The following table reports calculated melting points for 12 crystals of two elements, obtained with r2SCAN in Quantum ESPRESSO. Melting was simulated with a machine-learned potential, and the result corrected to r2SCAN. The mean atomic mass is included for reference and is fixed by the formula, independent of the calculations.

```
crystal	structure	mean atomic mass (u)	melting point (K)
CsBr	CsCl type	106	734.4
CsCl	CsCl type	84	739.2
RbBr	CsCl type	83	657.8
CaBr2	rutile	67	894.1
SrS	rock salt	60	2616.1
KBr	CsCl type	60	568.4
Cu2O	Pn-3m	48	1198.9
ZnO	P4_2/mnm	41	1932.8
AlP	zinc blende	29	2184.8
CaO	rock salt	28	2960.6
NaF	rock salt	21	1260.4
MgO	P4_2/mnm	20	2331.0
```

The melting point ranges from 568.4 K for KBr to 2960.6 K for CaO. The mean atomic mass and the melting point are inversely correlated: where the mean atomic mass is higher, the melting point is usually lower. This trend is not without exceptions. SrS has a higher mean atomic mass than NaF (60 u against 21 u), yet its melting point is higher (2616.1 K against 1260.4 K).